**Computed formation energy, density and volume per atom of crystals of two elements**

Here 15 crystals of two elements are listed with formation energy, density and volume per atom. These values were calculated in GPAW with LDA. The mean atomic mass is not a calculated result. It follows from the formula.

| crystal | formation energy (eV/atom) | density (g/cm³) | mean atomic mass (u) | volume per atom (Å³) |
|---|---|---|---|---|
| ZnCu (CsCl type) | −0.11 | 9.0 | 64 | 11.84 |
| Cu3Ag (Cmmm) | 0.10 | 10.0 | 75 | 12.36 |
| NiGe (Pnma) | −0.40 | 8.6 | 66 | 12.73 |
| VPt (P4/mmm) | −0.57 | 15.2 | 123 | 13.47 |
| Al3Cu (Cu3Au type) | −0.04 | 4.2 | 36 | 14.36 |
| WMo (R-3m) | 0.40 | 14.9 | 140 | 15.56 |
| SiGe2 (fluorite) | 0.36 | 5.1 | 58 | 18.73 |
| Al3Cd5 (F222) | 0.10 | 7.1 | 80 | 18.75 |
| HfS2 (P6_3/mmc) | −1.49 | 6.6 | 81 | 20.37 |
| ZrCl (zinc blende) | −0.49 | 4.7 | 63 | 22.27 |
| BaAl4 (I4/mmm) | −0.27 | 3.6 | 49 | 22.41 |
| ZrSe2 (P4_2/nmc) | −1.13 | 6.1 | 83 | 22.66 |
| TaTe2 (R-3m) | −0.34 | 9.6 | 145 | 25.22 |
| HgSe (P6_3/mmc) | −0.11 | 8.6 | 140 | 26.85 |
| InSb (zinc blende) | −0.09 | 5.9 | 118 | 33.17 |

At 15.2 g/cm³, VPt has the highest density in the table. At the other end stands BaAl4, with 3.6 g/cm³. A higher mean atomic mass mostly goes with a higher density. This is a tendency, not a strict rule.

One exception is InSb. Its mean atomic mass of 118 u exceeds the 64 u of ZnCu. Its density, 5.9 g/cm³, is nevertheless lower than the 9.0 g/cm³ of ZnCu. Each atom of InSb occupies 33.17 Å³. Each atom of ZnCu occupies 11.84 Å³. This is why InSb is less dense, even with heavier atoms. Density is the mean atomic mass divided by the volume per atom. Averaged over the 3 crystals that contain aluminium, the density is 5.0 g/cm³. Averaged over the others, it is 8.7 g/cm³.